Calculated values of density and heat capacity at 300 K for crystals of space group Fm-3m

Calculated density and heat capacity at 300 K of 12 crystals of space group Fm-3m are collected in the table. All values were obtained with PET-OMAD-S in UPET.

```
crystal    density (g/cm³)  isobaric heat capacity at 300 K (J/(K·mol of atoms))
Sr6SnPbO2            5.522                                                 24.43
VCr3                 7.489                                                 22.43
VMo3                 9.566                                                 23.07
CrMo3                9.824                                                 23.25
NbW3                16.621                                                 23.79
CrW3                17.038                                                 23.68
Sc6InSnC2            4.835                                                 21.75
Cr3W                11.400                                                 22.76
Cr3Mo                8.546                                                 22.69
Sc6In2CN             4.920                                                 21.93
W3Mo                17.215                                                 23.82
TaNbIr6             20.241                                                 24.11
```

Values of the heat capacity at 300 K lie between 21.75 J/(K·mol of atoms), for Sc6InSnC2, and 24.43 J/(K·mol of atoms), for Sr6SnPbO2. Where the heat capacity at 300 K is higher, the density is usually higher too. The trend does not hold for Sr6SnPbO2 and Cr3W. Although the heat capacity at 300 K of Sr6SnPbO2 is higher (24.43 J/(K·mol of atoms) compared with 22.76 J/(K·mol of atoms)), its density is lower, at 5.522 g/cm³ against 11.400 g/cm³.